**Table of formation energy, volume per atom, Young's modulus and static permittivity, crystals of space group Cc**

This entry records calculated formation energy, volume per atom, Young's modulus and static permittivity for 9 crystals of space group Cc. All values were obtained with PBEsol as implemented in VASP.

| crystal | formation energy (eV/atom) | volume per atom (Å³) | Young's modulus (GPa) | static relative permittivity |
|---|---|---|---|---|
| SiGeP2O | -0.606 | 18.59 | 73 | 12.2 |
| Al3AsP2 | -0.525 | 21.24 | 111 | 10.9 |
| AlGaSe3 | -0.680 | 24.39 | 54 | 10.9 |
| TiGeN2O | -1.254 | 15.41 | 99 | 9.3 |
| ZnBeCdTe3 | -0.353 | 27.67 | 61 | 10.9 |
| TiSiN2O | -1.795 | 14.12 | 117 | 9.0 |
| In2S3 | -0.555 | 25.40 | 33 | 11.4 |
| AlGaS3 | -0.870 | 21.26 | 59 | 9.9 |
| Ti2N2O | -1.973 | 10.32 | 255 | 53.8 |

The highest Young's modulus in the table belongs to Ti2N2O, at 255 GPa. The lowest belongs to In2S3, at 33 GPa. The Young's modulus and the volume per atom tend to move in opposite directions: where the Young's modulus is higher, the volume per atom is mostly smaller.

The tendency does not hold for ZnBeCdTe3 and AlGaSe3. Although the Young's modulus of ZnBeCdTe3 is higher (61 GPa, compared with 54 GPa), its volume per atom of 27.67 Å³ is larger than the 24.39 Å³ of AlGaSe3. Averaged over the 3 crystals that contain titanium, the Young's modulus is 157 GPa. For the others the average is 65 GPa.